# Crystals of space group P4/mmm, Young's modulus and elastic constant C44 from calculation

Calculations with PET-OMat-S in UPET give the Young's modulus and elastic constant C44 of the 9 crystals of space group P4/mmm shown in the table. Mean atomic mass is fixed by the formula and needs no calculation.

```
crystal   mean atomic mass (u)  Young's modulus (GPa)  C44 (GPa)
ZrVC2                    41.55                    400      152.0
FePt                    125.46                    364      191.1
GaInN2                   53.14                    265      142.6
Al2CoRu                  53.49                    258      120.9
Al4GaIr5                113.88                    233      112.6
Fe9CoPt2                 79.31                    163      108.2
TiAl2Pt                  74.23                    138       95.7
Cu2AgN                   62.24                     85       11.6
BePbS2                   70.08                     84       24.9
```

In most cases the elastic constant C44 is higher where the Young's modulus is higher. ZrVC2 departs from this: its Young's modulus is higher than that of FePt (400 GPa against 364 GPa), yet its elastic constant C44 is lower (152.0 GPa against 191.1 GPa). FePt has the highest elastic constant C44 in the table, at 191.1 GPa, and Cu2AgN the lowest, at 11.6 GPa.